In the unnamed code, with PBEsol, the isotopically pure lattice thermal conductivity at 300 K and minimum optical phonon frequency were calculated for 9 crystals of two elements, and the table reports the results.

```
crystal  structure  lattice thermal conductivity at 300 K, single isotopes (W/(m K))  min. optical phonon at Γ (cm⁻¹)
CaF2      fluorite                                                              8.84                              249
CO2       P4_12_12                                                             44.82                              158
TiO2          Pbcn                                                              7.08                              145
Ga2O3         C2/m                                                             16.35                              106
AgP2        P2_1/c                                                              1.41                               56
CaF2          Pnnm                                                              8.30                               50
ZnS            R3m                                                             39.84                               48
CdS            R3m                                                             12.41                               30
InSb      wurtzite                                                             10.87                               28
```

The highest isotopically pure lattice thermal conductivity at 300 K in the table belongs to CO2 (44.82 W/(m K)), the lowest to AgP2 (1.41 W/(m K)). In this table, the minimum optical phonon frequency and the isotopically pure lattice thermal conductivity at 300 K show no clear relation.